**Calculated minimum direct gaps for crystals of space group P-4m2**

Using ABINIT 10.8.3 with LDA, we computed the minimum direct gaps of 15 crystals of space group P-4m2. The table summarizes the results. The structures had been relaxed beforehand with r2SCAN. Mean atomic masses come from the chemical formulas, not from the calculations.

```
crystal  mean atomic mass (u)  minimum direct gap (eV)
Al2CS                    24.5                     1.35
TiSiC2                   25.0                     0.29
MgZnO2                   30.4                     1.97
CaZnO2                   34.4                     1.85
ZrGe3O8                  36.4                     1.46
ZnSiP2                   38.9                     0.72
Si3Ge                    39.2                     0.54
Al2AsP                   40.0                     1.37
HfSiO4                   45.1                     2.60
HfTiO4                   48.4                     2.41
HfGeO4                   52.5                     1.19
HfSnO4                   60.2                     2.03
ZnSnP2                   61.5                     0.40
Al2SbAs                  62.7                     0.60
ZrHf3O8                  62.9                     4.33
```

In this set, the minimum direct gap is largest for ZrHf3O8 (4.33 eV) and smallest for TiSiC2 (0.29 eV). Within this set, minimum direct gap and mean atomic mass appear unrelated.